### Calculated maximum atomic spin moment, mean nearest-neighbour distance and band gap of sheets that contain chromium

The table holds calculated maximum atomic spin moment, mean nearest-neighbour distance and band gap of 6 sheets that contain chromium. Method: PW91. Program: SIESTA.

```
crystal,max. spin moment of an atom (μB),mean nearest-neighbour distance (Å),band gap (eV)
CrBi2Te2S2,3.98,2.830,0.00
CrMoGe2Te6,3.33,2.652,0.34
CrBr3,3.14,2.530,1.51
Cr2Br5Cl,3.12,2.470,1.51
Cr2BrCl5,3.03,2.383,1.66
CrCl3,3.01,2.363,1.77
```

The maximum atomic spin moment and the mean nearest-neighbour distance rank the crystals the same way, without exception. The mean nearest-neighbour distance is largest for CrBi2Te2S2 (2.830 Å) and smallest for CrCl3 (2.363 Å).